## Crystals that contain lead: band gap, volume per atom and density

I calculated the band gap, volume per atom and density for 12 crystals that contain lead with r2SCAN, using VASP 6.6.1, and put the results in the table below.

```
crystal             band gap (eV)  volume per atom (Å³)  density (g/cm³)
Ti2GePbO6 (P4mm)            1.630                 13.24            5.913
Ca2TiPbO6 (Amm2)            1.395                 13.74            5.210
PbS (zinc blende)           0.951                 35.99            5.520
PbSe (zinc blende)          0.793                 40.13            5.920
GePb3Te4 (P4/mmm)           0.777                 32.93            7.593
Pb8Se5S3 (P2/m)             0.645                 28.43            7.845
Sn5PbTe6 (C2/m)             0.254                 32.80            6.607
Li2HgPb (P6_3/mmc)          0.000                 23.27            7.522
NbSnPb2O6 (P4/mmm)          0.000                 13.63            8.796
CdPb (P4/mmm)               0.000                 26.90            9.865
CoNi3SiPb3 (Pm)             0.000                 17.03           10.784
Ga2Pb (CdI2 type)           0.000                 23.65            8.114
```

Crystals with a larger band gap mostly have a lower density, though not in every case. It doesn't hold for GePb3Te4 and Sn5PbTe6. With 0.777 eV against 0.254 eV, GePb3Te4 has the larger band gap of the two, yet its density (7.593 g/cm³) is higher than that of Sn5PbTe6 (6.607 g/cm³). Averaged over the 3 crystals that contain oxygen, the band gap is 1.008 eV, compared with 0.380 eV for the others.